Below are 15 films with (001) faces that contain gold. Their surface energy and mean nearest-neighbour distance come from PET-MAD-S 1.6 calculations run in UPET.

```
crystal          crystal structure    film  surface energy (J/m²)  mean nearest-neighbour distance (Å)
AuSn4(001)                    Ccce  13.3 Å                  0.441                               2.7912
AgAu4(001)                    C2/m  18.4 Å                  1.007                               2.8557
AgAu2Sn(001)                  Cmcm   9.9 Å                  0.563                               2.8672
AuPdSn6Bi2(001)                 P2   5.9 Å                  0.300                               2.7991
Au3Bi(001)                    Pmmn  12.3 Å                  0.475                               2.8447
InAu3Sb2(001)               I4/mmm   8.6 Å                  0.205                               2.7723
GaAu(001)                     Pnma   6.3 Å                  0.847                               2.5904
Cu5Au(001)                    P2/m   6.4 Å                  1.691                               2.5563
Au(001)                        fcc  10.2 Å                  1.075                               2.9013
AuSb2(001)                    Pa-3  10.2 Å                  0.395                               2.7227
CuAuSn2(001)                  Pnnm   6.5 Å                  0.838                               2.6671
Nb3Au2(001)                 I4/mmm  15.1 Å                  1.474                               2.8403
Au2Pd(001)                  I4/mmm  11.8 Å                  1.077                               2.8062
Al2CuAu(001)                P2_1/m   6.3 Å                  1.422                               2.4646
CuAu2(001)                    C2/c   4.6 Å                  0.958                               2.6942
```

In this table the mean nearest-neighbour distance and the surface energy show no clear relation. The mean nearest-neighbour distance is almost equal for AuSn4(001) (2.7912 Å) and Au2Pd(001) (2.8062 Å), but the surface energy is 0.441 J/m² for the first and 1.077 J/m² for the second.